Formation energy and volume per atom of crystals of space group P-3m1 that contain oxygen, calculated values

The table below lists the formation energy and volume per atom of 13 crystals of space group P-3m1 that contain oxygen. I calculated all values with SevenNet-l3i5 in SevenNet.

| crystal | formation energy (eV/atom) | volume per atom (Å³) |
|---|---|---|
| Ca9Ge2SnO3 | -1.59 | 21.804 |
| Ba3SrNb2O9 | -2.84 | 16.408 |
| Ba3Nb2SnO9 | -2.55 | 16.125 |
| Nb2SnPb3O9 | -1.74 | 15.987 |
| Ba3CaNb2O9 | -2.90 | 15.359 |
| Mg6SeSO4 | -1.96 | 12.915 |
| Ce2ZrO6 | -3.38 | 12.839 |
| Ce2HfO6 | -3.43 | 12.673 |
| AlGaAu2O4 | -1.53 | 12.037 |
| AlGaAg2O4 | -1.59 | 11.956 |
| Hf2SnO6 | -2.76 | 11.104 |
| MgZnCdO3 | -1.64 | 11.097 |
| AlGaCu2O4 | -1.70 | 10.771 |

No clear tendency links the formation energy to the volume per atom among these crystals.